For 11 crystals that contain boron, the density and formation energy given below were calculated with LAK using VASP 6.6.1.

| crystal | structure | density (g/cm³) | formation energy (eV/atom) |
|---|---|---|---|
| InBSbP | P3m1 | 5.06 | 0.03 |
| Al3BAs2P2 | Pm | 3.21 | −0.40 |
| Al2In3BN6 | P3m1 | 5.42 | −0.43 |
| YB2 | P6/mmm | 4.97 | −0.57 |
| ScBN2 | P3m1 | 3.29 | −0.75 |
| TiB2 | P6/mmm | 4.44 | −1.07 |
| SnPbB2O6 | R-3 | 6.00 | −2.28 |
| B3SbO6 | C2 | 3.73 | −2.35 |
| PbBIF4 | F-43m | 5.74 | −2.46 |
| AlBO3 | R-3c | 3.56 | −2.99 |
| BaBIF4 | F-43m | 4.32 | −3.10 |

Among the crystals listed, SnPbB2O6 has the highest density, at 6.00 g/cm³, and Al3BAs2P2 the lowest density, at 3.21 g/cm³. Knowing the density of one of these crystals gives little indication of its formation energy.